### Comparison of crystals that contain indium by calculated density and mean nearest-neighbour distance

The table collects the calculated density and mean nearest-neighbour distance of 12 crystals that contain indium, obtained with PBEsol as implemented in VASP 6.6.1. The mean atomic mass is not a result of the calculations but follows directly from the chemical formula.

\begin{tabular}{lrrrr}
\hline
crystal & structure & mean atomic mass (u) & density (g/cm³) & mean nearest-neighbour distance (Å) \\
\hline
InCdPtPb & F-43m & 157.4 & 12.2 & 3.032 \\
ZrInAu2 & Heusler & 150.0 & 13.1 & 2.909 \\
AlGaIn2Sb2As2 & Cm & 90.0 & 5.2 & 2.569 \\
InSbP2 & Cm & 74.6 & 5.3 & 2.556 \\
MgIn & R-3m & 69.6 & 5.0 & 3.068 \\
Ga3In2SbAs3N3 & P31m & 68.9 & 6.2 & 2.191 \\
ScInCu2S4 & P222\_1 & 51.9 & 4.2 & 2.326 \\
Li4InAgGe2 & R-3m & 49.5 & 5.3 & 2.668 \\
LiInS2 & I-42d & 46.5 & 3.4 & 2.429 \\
Y2Sc3InN6 & P3m1 & 42.6 & 5.7 & 2.295 \\
Sc9Al2InN12 & C2/m & 30.9 & 4.7 & 2.172 \\
Li3InF6 & Fm-3m & 25.0 & 3.3 & 2.121 \\
\hline
\end{tabular}

A broad positive relation between mean atomic mass and mean nearest-neighbour distance is seen: the crystals with a higher mean atomic mass mostly show a larger mean nearest-neighbour distance. The tendency does not hold for Ga3In2SbAs3N3 and LiInS2. With a mean atomic mass of 68.9 u, Ga3In2SbAs3N3 exceeds LiInS2 (46.5 u), but its mean nearest-neighbour distance, 2.191 Å, is smaller than that of LiInS2, 2.429 Å. Values of the mean nearest-neighbour distance range from 2.121 Å for Li3InF6 to 3.068 Å for MgIn. Despite almost equal mean atomic masses, 69.6 u for MgIn and 68.9 u for Ga3In2SbAs3N3, the two differ markedly in mean nearest-neighbour distance: 3.068 Å against 2.191 Å.